### Calculated formation energy, band gap and mean nearest-neighbour distance for crystals that contain phosphorus

Below you'll find formation energy, band gap and mean nearest-neighbour distance for 9 crystals that contain phosphorus. These are calculated values (PBE+D3, run in SIESTA). Mean atomic mass is just worked out from the formula, so it isn't a computed result like the other columns.

| crystal | mean atomic mass (u) | formation energy (eV/atom) | band gap (eV) | mean nearest-neighbour distance (Å) |
|---|---|---|---|---|
| K4ZnP2 (R-3m) | 41 | -0.4538 | 1.0 | 2.83 |
| Ga4Sb2AsP (Pm) | 79 | -0.2512 | 0.0 | 2.49 |
| Al4SbAs2P (Pm) | 51 | -0.4234 | 0.8 | 2.47 |
| Ga3In2P5 (C2) | 59 | -0.3537 | 1.2 | 2.43 |
| Al7GaP8 (R3m) | 32 | -0.6155 | 1.5 | 2.38 |
| Na3PS4 (P-42_1c) | 29 | -1.0865 | 2.1 | 2.37 |
| La2Be3P4 (P-6m2) | 48 | -0.5906 | 0.0 | 2.29 |
| AlP3O9 (Cc) | 20 | -2.2999 | 5.7 | 1.56 |
| P2O5 (Fdd2) | 20 | -1.8057 | 5.2 | 1.53 |

Broadly, the crystals with a larger mean nearest-neighbour distance are the ones with a higher formation energy, though there are exceptions. K4ZnP2 doesn't fit that tendency. Its mean nearest-neighbour distance is larger than that of Ga3In2P5 (2.83 Å against 2.43 Å), yet its formation energy is lower (-0.4538 eV/atom against -0.3537 eV/atom). The largest mean nearest-neighbour distance here belongs to K4ZnP2, at 2.83 Å. The smallest mean nearest-neighbour distance belongs to P2O5, at 1.53 Å.